For 11 films with (100) faces that contain silicon, we calculated the mean nearest-neighbour distance and work function with PBE, using GPAW 26.7.0, and collect the results here.

```
crystal,crystal structure,film,mean nearest-neighbour distance (Å),work function (eV)
NbReSi4(100),C2/m,7.9 Å,2.549,4.81
MoSiGe(100),I4mm,4.9 Å,2.502,4.78
Pd2SiGe(100),Pmma,7.3 Å,2.505,4.75
Co2SiGe(100),P2_1,4.5 Å,2.349,4.53
WMoSi2Ge2(100),–,"8 Å, Ge at the surface",2.625,4.41
LaAu2Si2(100),I4/mmm,4.4 Å,2.660,4.10
LaRuSi3(100),I4mm,8.5 Å,2.526,3.97
TiSi(100),Cmmm,9.1 Å,2.634,3.89
Zr9Si4As2(100),–,"11 Å, As at the surface",2.677,3.69
HfTiSi2(100),–,"7 Å, Hf at the surface",2.687,3.66
BaCa2Si3(100),–,"8 Å, Ca at the surface",2.827,3.53
```

Of all entries, NbReSi4(100) has the largest work function, at 4.81 eV, and BaCa2Si3(100) the smallest, at 3.53 eV. As the work function rises, the mean nearest-neighbour distance mostly drops, though not in every case. Compare NbReSi4(100) and Co2SiGe(100): NbReSi4(100) has the larger work function, 4.81 eV against 4.53 eV, yet its mean nearest-neighbour distance of 2.549 Å is larger than the 2.349 Å found for Co2SiGe(100). For the 4 crystals that contain germanium, the mean work function is 4.62 eV, compared with 3.95 eV for all other entries.